Values of Young's modulus, mean nearest-neighbour distance and bulk modulus for 16 crystals of space group P2/m. They were calculated in LAMMPS with MEAM.

```
crystal      Young's modulus (GPa)  mean nearest-neighbour distance (Å)  bulk modulus (GPa)
Al7Co                          101                                2.699               95.23
MnFe2Ni3                       108                                2.487              171.76
MnFeCo2                        159                                2.427              191.99
Fe2CoNi                        163                                2.442              196.35
MnFeCoNi                       174                                2.529              182.58
Fe3Co2Ni                       178                                2.458              203.39
NiPt7                          190                                2.703              276.07
Fe7Co6Ni                       202                                2.468              210.51
MnFe3                          206                                2.477              160.03
Ni5Pd                          212                                2.508              187.32
Fe7Co                          214                                2.464              183.27
Ni7Pd                          219                                2.501              187.63
MnFe2Co2Ni7                    220                                2.495              188.19
Al7Co2Ni5                      220                                2.461              157.62
Co5Ni                          234                                2.494              206.23
Fe3Co2Ni7                      238                                2.505              194.26
```

The largest mean nearest-neighbour distance is that of NiPt7, at 2.703 Å. The smallest mean nearest-neighbour distance is that of MnFeCo2, at 2.427 Å. In this table, bulk modulus and mean nearest-neighbour distance show no clear relation.